The table below gives the minimum optical phonon frequency, maximum zone-centre phonon frequency without LO shift and density of 19 crystals of space group Immm, which I calculated with PET-OMAD-S in UPET 0.3.1. The mean atomic mass column comes from the formula alone, not from the calculations.

```
crystal      min. optical phonon at Γ (cm⁻¹)  max. phonon at Γ, no LO shift (cm⁻¹)  mean atomic mass (u)  density (g/cm³)
Ba3SrBi2                               34.98                                   112                   153             6.01
CdPb2TeSe2                             30.81                                   133                   135             8.10
Hf3AlN2                               -53.20                                   518                    98            11.34
HfTa6C7                                75.37                                   670                    96            14.42
InBi2N3                              -218.85                                   382                    96            10.50
Hf2TaC3                               138.03                                   646                    96            13.55
ZrTa4C5                                85.23                                   661                    88            12.94
W2MoSi6                               130.67                                   445                    70             8.74
Ca2Hf2SiCl5                            52.31                                   470                    64             4.80
MgSn2S3                               -55.56                                   243                    60             4.55
VNi2                                  186.61                                   280                    56             8.49
Mg3Hg2O5                               37.30                                   569                    55             8.01
Nb5C2N3                                73.83                                   666                    53             8.19
RbO                                    90.92                                   831                    51             3.89
YGa4N5                               -249.91                                   661                    44             6.91
Sc2InN3                               143.19                                   543                    41             5.88
ZrV4N5                               -178.55                                   700                    37             6.58
HfTiSi2O8                              73.71                                   862                    34             5.91
Sc4AlN5                               103.47                                   696                    28             4.33
```

Crystals with a higher mean atomic mass mostly have a lower maximum zone-centre phonon frequency without LO shift. HfTa6C7 and VNi2 go against this: HfTa6C7 has the higher mean atomic mass of the two (96 u against 56 u), yet its maximum zone-centre phonon frequency without LO shift is higher (670 cm⁻¹ against 280 cm⁻¹). Of all entries, HfTiSi2O8 shows the highest maximum zone-centre phonon frequency without LO shift (862 cm⁻¹) and Ba3SrBi2 the lowest (112 cm⁻¹). I report imaginary phonon frequencies with a minus sign in the table. A structure with such a mode is not stable in this form.